Calculations with PBEsol in the unnamed code provided the formation energy, volume per atom and density of the 9 crystals that contain ruthenium in the table. Unlike the other columns, the mean atomic mass was derived from the formula.

| crystal | mean atomic mass (u) | formation energy (eV/atom) | volume per atom (Å³) | density (g/cm³) |
|---|---|---|---|---|
| La3Ti2RuO9 (P4/mmm) | 50.50 | −2.92 | 12.02 | 7.0 |
| IrRu3O8 (Immm) | 51.95 | −1.07 | 10.33 | 8.3 |
| RuO2 (I4_1/amd) | 44.36 | −0.90 | 11.83 | 6.2 |
| Ni4PtRuSi6 (I-42m) | 58.29 | −0.35 | 13.35 | 7.2 |
| NbRuGe2 (I-4m2) | 84.81 | −0.14 | 15.18 | 9.3 |
| CoRu5Sn6 (C2/m) | 106.38 | −0.03 | 18.91 | 9.3 |
| AlRu3 (Pm-3n) | 82.55 | 0.08 | 13.73 | 10.0 |
| CoNiRu2 (Pmmm) | 79.94 | 0.16 | 11.87 | 11.2 |
| CrRu3N4 (P-6m2) | 51.40 | 0.24 | 9.12 | 9.4 |

For most pairs of crystals in the table, the one with the larger volume per atom also has the higher mean atomic mass. One deviation concerns La3Ti2RuO9 and IrRu3O8: with 12.02 Å³ against 10.33 Å³, La3Ti2RuO9 has the larger volume per atom, yet its mean atomic mass, 50.50 u, is lower than the 51.95 u of IrRu3O8. For La3Ti2RuO9 and CoNiRu2, the volume per atom differs only slightly (12.02 Å³ against 11.87 Å³), whereas the mean atomic mass differs considerably (50.50 u against 79.94 u).